### Table of change in volume per atom and distance to the site's neighbours for aluminium-doped crystals

We consider 16 aluminium-doped crystals. For each of them, change in volume per atom and distance to the site's neighbours were calculated with r2SCAN+D3(BJ)-ATM, using the unnamed code.

```
crystal     crystal structure                                                               defect  change in volume (%)  mean distance to neighbours (Å)
HfB2                   P6/mmm                                           Al-doped, cell of 54 atoms                 2.080                           1.9928
Be3P2                    Ia-3                                           Al-doped, cell of 40 atoms                 1.733                           2.3181
TaSiC2                   P3m1                                           Al-doped, cell of 32 atoms                 0.947                           2.0208
SiC                    P6_3mc                                           Al-doped, cell of 48 atoms                 0.689                           1.9702
Zr5Ga2C3                 R-3m                                           Al-doped, cell of 30 atoms                 0.349                           3.1643
RuSi               P2_12_12_1  Al-doped, +1.5% biaxial strain in the (001) plane, cell of 32 atoms                 0.066                           2.7195
Ga2Mo2C              P6_3/mmc                                           Al-doped, cell of 40 atoms                -0.009                           2.8768
GaAgSe2                 I-42d                                           Al-doped, cell of 40 atoms                -0.110                           2.3919
SrGa2Au2                 Cmme                                           Al-doped, cell of 30 atoms                -0.204                           2.5692
Sb2AsS2                  C2/m                                           Al-doped, cell of 30 atoms                -0.644                           2.5183
InSe                    P-6m2                                           Al-doped, cell of 32 atoms                -1.604                           2.6850
CdCu2SnSe4              I-42m                                           Al-doped, cell of 32 atoms                -1.804                           2.4029
In2S3                    R-3c                                           Al-doped, cell of 30 atoms                -2.008                           2.4619
CdSnO3                    R-3                                           Al-doped, cell of 40 atoms                -2.140                           2.0461
MgInAg2F7                Imma                                           Al-doped, cell of 44 atoms                -2.844                           1.8137
InAgO2                   R-3m                                           Al-doped, cell of 28 atoms                -4.044                           1.9476
```

- Of all the crystals, Al-doped Zr5Ga2C3 has the largest distance to the site's neighbours, with 3.1643 Å. At the other end stands Al-doped MgInAg2F7, with 1.8137 Å.
- Does the distance to the site's neighbours follow the change in volume per atom? For these crystals, no clear pattern emerges.
- The mean distance to the site's neighbours depends on the group. It is 2.7506 Å for the 4 crystals that contain gallium. It is 2.2414 Å for those that do not.